## Calculated band gap, lattice parameter c and effective electron mass for crystals of space group Cmc2_1

Below you'll find 6 crystals of space group Cmc2_1 with their band gap, lattice parameter c and effective electron mass. These are calculated values. The method was AM05, run in SIESTA.

| crystal | band gap (eV) | c (Å) | electron mass (mₑ) |
|---|---|---|---|
| ZnCd2Te3 | 0.95 | 7.394 | 0.1 |
| BaZnF4 | 5.01 | 5.902 | 0.5 |
| SrZnF4 | 4.79 | 5.682 | 0.5 |
| ZnPbF4 | 4.64 | 5.691 | 0.9 |
| Ti2N2O | 2.11 | 5.432 | 0.9 |
| Ti2SN2 | 1.31 | 5.312 | 1.0 |

Crystals with a larger lattice parameter c mostly have a smaller effective electron mass. It is a tendency, not a strict rule. Against this, ZnPbF4 has a larger lattice parameter c than SrZnF4 (5.691 Å against 5.682 Å). Its effective electron mass, 0.9 mₑ, is larger than that of SrZnF4, 0.5 mₑ. Ti2SN2 comes out with the largest effective electron mass, 1.0 mₑ. At the other end is ZnCd2Te3, with 0.1 mₑ. The lattice parameter c hardly differs between SrZnF4 and ZnPbF4 (5.682 Å and 5.691 Å). The effective electron mass does: 0.5 mₑ for SrZnF4, 0.9 mₑ for ZnPbF4.